## Formation energy and mean nearest-neighbour distance of crystals that contain oxygen: calculated values

The table lists the formation energy and mean nearest-neighbour distance of 15 crystals that contain oxygen, as calculated with MACE-MPA-0 in MACE.

```
crystal             formation energy (eV/atom)  mean nearest-neighbour distance (Å)
InAgO (Cmme)                             -0.38                                 2.17
In2O (Pn-3m)                             -0.54                                 2.21
LiPb2BiO6 (P4/mmm)                       -0.96                                 2.29
Ag3PO4 (R3c)                             -1.21                                 1.82
SnO2 (Cc)                                -1.48                                 1.96
ZnBe2CdO4 (Pm)                           -1.95                                 1.77
SmAsO4 (I4_1/a)                          -2.51                                 1.84
BaHf3O6 (P4/mmm)                         -2.90                                 2.23
Zr2TiSiO8 (P-4m2)                        -2.93                                 1.94
Li2HfO3 (C2/c)                           -2.96                                 2.08
Zr2HfGeO8 (Pmm2)                         -2.98                                 2.02
SrTiO3 (P4/mbm)                          -3.30                                 2.12
ZrHf2SiO8 (Cmm2)                         -3.32                                 1.94
Gd2O3 (P-3m1)                            -3.59                                 2.32
La2O3 (C2/m)                             -3.59                                 2.40
```

For the 4 entries that contain hafnium, the mean formation energy comes to -3.04 eV/atom. The other entries give a mean of -2.04 eV/atom. No clear relation between the formation energy and the mean nearest-neighbour distance is seen in this table.